## Calculated volume per atom, formation energy and net spin moment per atom of crystals of space group Pmm2

Calculations with PBE in VASP 6.6.1 yielded the volume per atom, formation energy and net spin moment per atom of 12 crystals of space group Pmm2, which are listed below. The mean atomic mass was obtained from the formula and not from the calculations.

| crystal | mean atomic mass (u) | volume per atom (Å³) | formation energy (eV/atom) | net moment per atom (μB) |
|---|---|---|---|---|
| InNi2Sn | 88 | 17.5 | -0.21 | 0.00 |
| Fe2Co2Ni7Pt | 70 | 11.5 | -0.06 | 1.12 |
| Ba3FeHg10 | 177 | 29.4 | -0.29 | 0.14 |
| Ag3Ir | 129 | 16.8 | 0.32 | 0.16 |
| RbTiSeO | 57 | 25.9 | -1.55 | 0.25 |
| Fe3WMo2Ge2 | 86 | 13.9 | 0.10 | 0.76 |
| Lu4CoNi2Ge12 | 92 | 18.2 | -0.48 | 0.00 |
| FeCoNi2PdPt3 | 115 | 13.6 | -0.10 | 1.00 |
| Lu4CoSn8 | 131 | 24.3 | -0.43 | 0.00 |
| FeCoPd2 | 82 | 13.6 | 0.04 | 1.35 |
| Fe2CoNi2Pt3 | 109 | 13.1 | -0.17 | 1.30 |
| GdScO3 | 50 | 14.5 | -3.24 | 1.40 |

Separating the 3 crystals that contain platinum from the others gives mean values of the net spin moment per atom of 1.14 μB and 0.45 μB, respectively. In general, a larger net spin moment per atom is accompanied by a smaller volume per atom. One departure from the trend involves RbTiSeO and InNi2Sn: RbTiSeO has the larger net spin moment per atom of the two (0.25 μB versus 0.00 μB) but the larger volume per atom (25.9 Å³ versus 17.5 Å³).